## Calculated work function, mean nearest-neighbour distance and density of states near the Fermi level for films with (10-10) faces

For 19 films with (10-10) faces, the work function, mean nearest-neighbour distance and density of states near the Fermi level given here were computed with r2SCAN, using VASP.

```
crystal,crystal structure,film,work function (eV),mean nearest-neighbour distance (Å),DOS within 0.2 eV of the Fermi level (states/eV per atom)
NiAs(10-10),NiAs type,12.5 Å,5.0,2.3806,0.5
MgZn2(10-10),P6_3/mmc,13.4 Å,4.0,2.6855,0.3
NbW2(10-10),CdI2 type,3.9 Å,4.4,2.4970,1.0
HfNi2Sb(10-10),P6_3/mmc,7.2 Å,3.9,2.4250,0.5
MgAl2AgAu2(10-10),P-3m1,15.5 Å,4.7,2.6482,0.3
Pd6Si2Ge(10-10),P-62m,5.7 Å,4.7,2.3909,0.3
Sc2Al(10-10),P6_3/mmc,4.2 Å,3.5,2.8493,1.1
HfAlNi(10-10),P-62m,11.8 Å,4.0,2.5173,0.5
Ta2C(10-10),CdI2 type,8.0 Å,3.7,2.1451,0.8
NiS(10-10),NiAs type,8.8 Å,5.5,2.3250,0.7
BaMg2(10-10),P6_3/mmc,11.4 Å,2.3,3.3113,0.9
Hf(10-10),hcp,10.9 Å,3.9,3.1007,1.3
Sr(10-10),hcp,3.6 Å,2.6,4.2361,1.5
NbN(10-10),NiAs type,7.5 Å,4.1,2.1626,0.5
Mg2Pb(10-10),CdI2 type,11.7 Å,3.6,3.0430,0.4
Pb(10-10),hcp,14.9 Å,3.8,3.3590,0.5
InAuO2(10-10),R-3m,4.8 Å,5.7,2.0238,0.9
ZrAlNi(10-10),P-62m,5.9 Å,3.6,2.5213,0.8
YOs2(10-10),P6_3/mmc,4.5 Å,3.1,2.6517,1.3
```

On the whole, the work function runs against the mean nearest-neighbour distance. Where the mean nearest-neighbour distance is larger, the work function is usually smaller. Compare MgAl2AgAu2(10-10) with Ta2C(10-10). The former has the larger mean nearest-neighbour distance, 2.6482 Å against 2.1451 Å, but its work function is larger, 4.7 eV against 3.7 eV. A similar exception holds for Pb(10-10) compared with YOs2(10-10): with 3.3590 Å against 2.6517 Å, Pb(10-10) has the larger mean nearest-neighbour distance, but its work function is larger, at 3.8 eV as opposed to 3.1 eV for YOs2(10-10). At 4.2361 Å, the mean nearest-neighbour distance of Sr(10-10) is the largest listed, whereas that of InAuO2(10-10), at 2.0238 Å, is the smallest. The crystals BaMg2(10-10) and Pb(10-10) have nearly the same mean nearest-neighbour distance, 3.3113 Å and 3.3590 Å, but their work function differs clearly, at 2.3 eV and 3.8 eV.